Crystals that contain germanium and their density of states near the Fermi level, volume per atom and formation energy

The table lists density of states near the Fermi level, volume per atom and formation energy for 9 crystals that contain germanium. All values were calculated with PBEsol in the unnamed code.

\begin{tabular}{lrrrr}
\hline
crystal & structure & DOS within 0.2 eV of the Fermi level (states/eV per atom) & volume per atom (Å³) & formation energy (eV/atom) \\
\hline
HgGeSb2 & R3m & 0.33 & 31.602 & 0.161 \\
Ca3GeP & Pm-3m & 0.91 & 30.104 & -0.587 \\
ZrTi2WGe4 & I-4m2 & 0.57 & 17.388 & -0.268 \\
TiVGe & P4/nmm & 0.54 & 14.631 & -0.635 \\
Ni2Si2Ge & I4/mmm & 0.47 & 13.717 & -0.172 \\
AlCu6Ge & Pmm2 & 0.28 & 12.082 & -0.117 \\
Mn2SiGe & P2\_1 & 0.68 & 11.818 & -0.356 \\
Co3RuSi3Ge & R3 & 0.61 & 11.548 & -0.574 \\
V2GeC & P6\_3/mmc & 0.66 & 11.530 & -0.586 \\
\hline
\end{tabular}

As a rule, the entries with a higher formation energy are those with a lower density of states near the Fermi level. The trend does not hold for Mn2SiGe and TiVGe. Although the formation energy of Mn2SiGe is higher (-0.356 eV/atom versus -0.635 eV/atom), its density of states near the Fermi level is higher (0.68 states/eV per atom versus 0.54 states/eV per atom).